## Calculated mean nearest-neighbour distance and formation energy for crystals of space group P-6m2

We calculated the mean nearest-neighbour distance and formation energy of 6 crystals of space group P-6m2. The method was r2SCAN. The program was VASP 6.6.1. The results are collected in the table below.

| crystal | mean nearest-neighbour distance (Å) | formation energy (eV/atom) |
|---|---|---|
| ZrTaNb2N4 | 2.2088 | -1.46 |
| TaNb5N6 | 2.2282 | -1.38 |
| ZrGeN2 | 2.2974 | -0.41 |
| TaNb4C5 | 2.2695 | -0.27 |
| AlCu12Sn3 | 2.5838 | -0.01 |
| Ti9Nb | 2.8669 | 0.03 |

The formation energy is highest for Ti9Nb. Its value is 0.03 eV/atom. The formation energy is lowest for ZrTaNb2N4. Its value is -1.46 eV/atom. There is a tendency in the table. Crystals with a larger mean nearest-neighbour distance generally show a higher formation energy. It holds for most crystals, but not necessarily for all. The trend has exceptions, and ZrGeN2 and TaNb4C5 are one example. ZrGeN2 has a larger mean nearest-neighbour distance than TaNb4C5 (2.2974 Å versus 2.2695 Å). Still, the formation energy of ZrGeN2 is lower (-0.41 eV/atom versus -0.27 eV/atom).